Calculated mean nearest-neighbour distance, density and formation energy of crystals that contain oxygen

The table below holds 11 crystals that contain oxygen. Its columns give the mean nearest-neighbour distance, density and formation energy. The values come from calculations with LDA in VASP 6.6.1. Note the difference in origin: the mean atomic mass is set by the formula, while the other values are calculated.

```
crystal	mean nearest-neighbour distance (Å)	density (g/cm³)	formation energy (eV/atom)	mean atomic mass (u)
CuSnO3 (R-3)	2.02	7.002	-1.3960	46.05
InPb2SbO6 (P4/mmm)	2.14	9.245	-1.5848	74.70
SiGePb2O8 (Pm)	1.92	8.107	-1.7541	53.59
Sr2CaRu3O9 (Cmmm)	2.07	6.388	-2.1540	44.17
SrCaRu2O6 (I-42m)	2.03	6.269	-2.2061	42.58
VOF (P2_1/c)	1.98	4.939	-2.6963	28.65
Ca2TiMnO6 (P4/mmm)	2.00	4.407	-3.0634	27.90
Ta2O5 (Pmm2)	1.92	8.626	-3.1668	63.13
Sr2HfSnO6 (P4/mmm)	2.19	7.131	-3.1954	56.84
LaTaO4 (Cmc2_1)	2.01	8.064	-3.6253	63.98
YScO3 (R3c)	2.08	4.900	-3.9575	36.37
```

There is no clear tendency linking the mean atomic mass to the mean nearest-neighbour distance here.